For 6 crystals that contain nitrogen, formation energy and maximum atomic spin moment were calculated with PBE in VASP and are tabulated below. The mean atomic mass is taken from the formula rather than computed.

| crystal | structure | formation energy (eV/atom) | max. spin moment of an atom (μB) | mean atomic mass (u) |
|---|---|---|---|---|
| VAl3N | Pm-3m | 0.04 | 0.9 | 29.2 |
| MgMnGe2N4 | Cm | 0.01 | 4.2 | 35.1 |
| Sc2Ni2I3N3 | P-6m2 | 0.00 | 0.7 | 63.0 |
| Mn9Ag2IrN3 | P-3m1 | -0.12 | 3.1 | 63.0 |
| Cr3SnN | Pm-3m | -0.15 | 1.5 | 57.7 |
| HfCrN | Cmmm | -0.81 | 0.8 | 81.5 |

With 0.04 eV/atom, VAl3N tops the table in formation energy. At the bottom is HfCrN, with -0.81 eV/atom. A higher mean atomic mass mostly goes with a lower formation energy. This does not hold for Sc2Ni2I3N3 and Cr3SnN. Although Sc2Ni2I3N3 has the higher mean atomic mass (63.0 u against 57.7 u), its formation energy of 0.00 eV/atom is higher than the -0.15 eV/atom of Cr3SnN.